### Band gaps of crystals that contain selenium

Here we have calculated the band gaps for 8 crystals that contain selenium, using LDA as the method and the unnamed code as the program, and collected the results in a table. The values of mean atomic mass are not outcomes of the calculations but follow from the formula of each crystal.

| crystal | band gap (eV) | mean atomic mass (u) |
|---|---|---|
| BiSe (P-3m1) | 0.0 | 143.98 |
| PtSe2 (CdI2 type) | 0.0 | 117.67 |
| InSe (P6_3/mmc) | 0.3 | 96.90 |
| MoSe2 (P6_3/mmc) | 0.8 | 84.63 |
| ZrSe3 (P2_1/m) | 0.0 | 82.03 |
| GeSe2 (Fdd2) | 1.3 | 76.86 |
| ZnSe2 (Pa-3) | 0.7 | 74.44 |
| GaSe (P-6m2) | 0.8 | 74.35 |

The band gap and the mean atomic mass generally move in opposite directions here: where the band gap is larger, the mean atomic mass is usually lower. An exception can be found in InSe and ZrSe3. With 0.3 eV, InSe has a larger band gap than ZrSe3 with 0.0 eV, yet its mean atomic mass (96.90 u) is higher than the mean atomic mass of ZrSe3 (82.03 u).

Keep in mind that LDA tends to give band gaps that are smaller than those found in measurements.